We calculated minimum direct gaps for 6 crystals that contain iodine. The method was LDA, and the program was ABINIT 10.8.3. The crystal structures were relaxed beforehand with r2SCAN+D3(BJ). The mean atomic mass comes directly from the formula, not from the calculations.

\begin{tabular}{lrrr}
\hline
crystal & structure & minimum direct gap (eV) & mean atomic mass (u) \\
\hline
PbI2 & P6\_3mc & 2.08 & 154 \\
PI3 & P6\_3 & 1.89 & 103 \\
HgI & I4/mmm & 1.79 & 164 \\
SI2 & rutile & 0.92 & 95 \\
SeI2 & rutile & 0.80 & 111 \\
TeI2 & rutile & 0.68 & 127 \\
\hline
\end{tabular}

For the minimum direct gap, TeI2 marks the low end of the table and PbI2 the high end. No clear pattern links the mean atomic mass to the minimum direct gap in this set. Each step down the group in SI2 0.92 eV, SeI2 0.80 eV, TeI2 0.68 eV brings a drop in the minimum direct gap.